### Status of the band gap, density and mean nearest-neighbour distance calculations for crystals that contain sulfur

In this round I calculated band gap, density and mean nearest-neighbour distance for 6 crystals that contain sulfur using VASP with MS0, and I list the values here. Unlike the other columns, the mean atomic mass needs no calculation beyond the formula.

| crystal | structure | band gap (eV) | mean atomic mass (u) | density (g/cm³) | mean nearest-neighbour distance (Å) |
|---|---|---|---|---|---|
| Zn2Hg2TeS3 | P3m1 | 0.000 | 94 | 6.341 | 2.4634 |
| GeSnSeS | R3m | 0.371 | 76 | 5.255 | 2.7039 |
| Zn2Cd2TeS3 | P3m1 | 0.000 | 72 | 4.879 | 2.4604 |
| AgGaS2 | I-42d | 1.463 | 60 | 4.644 | 2.3575 |
| AlAgS2 | P6_3/mmc | 2.304 | 50 | 4.201 | 2.3661 |
| Ga2TeS2 | I4_1md | 2.562 | 66 | 4.168 | 2.3519 |

Of the crystals in the table, Zn2Hg2TeS3 has the highest density (6.341 g/cm³) and Ga2TeS2 the lowest density (4.168 g/cm³). I see a general tendency for a higher density to go with a smaller band gap. I note an exception in GeSnSeS compared with Zn2Cd2TeS3: its density is higher (5.255 g/cm³ versus 4.879 g/cm³), while its band gap is larger (0.371 eV versus 0.000 eV).